Calculated outward shift of the neighbours and maximum shift of a host atom of point defects in crystals that contain aluminium

We calculated the outward shift of the neighbours and maximum shift of a host atom of 17 point defects in crystals that contain aluminium with MEAM, using LAMMPS, and list them in the following table.

\begin{tabular}{lrrrr}
\hline
crystal & crystal structure & defect & mean outward shift of neighbours (Å) & max. shift of a host atom (Å) \\
\hline
Al7Ni & C2/m & Al-on-Ni antisite, cell of 32 atoms & 0.054 & 0.168 \\
Al9Co7 & Pm-3m & Al-on-Co antisite (site 2 of 3), cell of 32 atoms & 0.080 & 0.081 \\
TiAlNi2 & Heusler & Al vacancy, cell of 31 atoms & -0.243 & 0.243 \\
TiAl4Ni & Amm2 & Al-on-Ni antisite, cell of 36 atoms & 0.060 & 0.077 \\
AlFe3 & Fm-3m & Fe-on-Al antisite, cell of 32 atoms & -0.007 & 0.007 \\
AlFe & CsCl type & Fe vacancy, cell of 31 atoms & -0.043 & 0.043 \\
Al3Pd2 & P-3m1 & Al-on-Pd antisite, cell of 30 atoms & 0.050 & 0.270 \\
TiAl3 & C2/m & Ti-on-Al antisite (next to 7 Al and 5 Ti), cell of 24 atoms & 0.010 & 0.036 \\
AlCo & CsCl type & Al-on-Co antisite, cell of 32 atoms & 0.079 & 0.079 \\
AlN & wurtzite & Al vacancy, +1\% biaxial strain in the (0001) plane, cell of 35 atoms & 0.291 & 0.324 \\
AlPt & CsCl type & Al-on-Pt antisite, cell of 32 atoms & 0.037 & 0.040 \\
Al5Ni2 & C2/m & Al vacancy (next to 10 Al and 2 Ni), cell of 27 atoms & -0.019 & 0.049 \\
Al2Pt & antifluorite & Al vacancy, cell of 23 atoms & -0.188 & 0.188 \\
Al3Pd5 & Pbam & Al-on-Pd antisite (next to 6 Al and 7 Pd), cell of 32 atoms & 0.007 & 0.283 \\
Ti2AlN3 & C2/m & Al vacancy, cell of 35 atoms & 0.058 & 0.179 \\
Al3Pt2 & P-3m1 & Al vacancy (11-fold site), −0.8\% biaxial strain in the (0001) plane, cell of 44 atoms & -0.016 & 0.383 \\
Al4CoNi3 & Im-3m & Ni-on-Al antisite, cell of 32 atoms & 0.107 & 0.199 \\
\hline
\end{tabular}

The Al vacancy in AlN has the largest outward shift of the neighbours (0.291 Å) and the Al vacancy in TiAlNi2 the smallest outward shift of the neighbours (-0.243 Å). The values of outward shift of the neighbours scatter without a clear dependence on maximum shift of a host atom.